### Bulk modulus and mean nearest-neighbour distance of crystals that contain platinum

The table below lists the bulk modulus and mean nearest-neighbour distance of 6 crystals that contain platinum, all calculated with SevenNet-l3i5 in SevenNet.

```
crystal     structure  bulk modulus (GPa)  mean nearest-neighbour distance (Å)
Ni5Pd2Pt       P4/mmm              186.13                                 2.58
PtSi4            Ccce              118.02                                 2.42
Fe5Co4Pt       P4/mmm              211.06                                 2.40
AlCuAgPt         Pmmm              153.12                                 2.64
NiPt3Si3Ge         Pm              146.06                                 2.41
Cu2PtRh           R3m              194.82                                 2.61
```

The highest bulk modulus in the table belongs to Fe5Co4Pt (211.06 GPa), and the lowest to PtSi4 (118.02 GPa). Knowing the mean nearest-neighbour distance of a crystal in this set says little about its bulk modulus.